## Surface energy, minimum direct gap and ionisation energy of films that contain indium

The table contains 16 films that contain indium. For each crystal it shows the surface energy, minimum direct gap and ionisation energy, calculated with PBE in CP2K 2026.2.

```
crystal           crystal structure    film  surface energy (J/m²)  minimum direct gap (eV)  ionisation energy (eV)
InCuSe2(11-20)                  R3m   6.2 Å                  0.298                    0.345                   4.946
Sc5InN6(010)                   Cmmm  13.7 Å                  1.155                    0.390                   3.921
In4As2PN(010)                    Cm  10.3 Å                  0.425                    0.543                   4.942
InN(11-20)                 wurtzite   7.2 Å                  1.258                    0.642                   5.417
TaInS2O2(100)                  Cmmm   6.8 Å                  0.617                    0.836                   7.404
AlGaInP3(010)                    Cm   6.0 Å                  0.788                    0.890                   5.624
Sc4InN5(100)                   I4/m   3.6 Å                  1.328                    0.917                   3.894
Ga4InAs5(11-20)                 R3m   8.3 Å                  0.493                    1.069                   4.820
Sc2AlInN4(11-20)               P3m1   5.2 Å                  1.433                    1.235                   4.416
ZnAlInS4(11-20)                 R3m   9.9 Å                  0.362                    1.260                   5.641
Sc3AlInN5(010)                 Imm2   4.5 Å                  0.922                    1.397                   3.991
KInTe2(101)                  I4/mcm   8.5 Å                  0.301                    1.444                   4.752
AlInO3(11-20)                   R3m  11.5 Å                  1.149                    1.482                   6.393
In2CS(11-20)                    R3m   3.8 Å                  0.625                    1.490                   5.281
AlGaInAs3(11-20)               P3m1   4.2 Å                  0.420                    1.759                   5.333
Ba4In2Te2S5(100)             P4/mbm  12.7 Å                  0.376                    2.105                   4.908
```

For these crystals, the surface energy and the minimum direct gap are not related in any obvious way. Of all crystals in the table, Ba4In2Te2S5(100) has the largest minimum direct gap and InCuSe2(11-20) the smallest.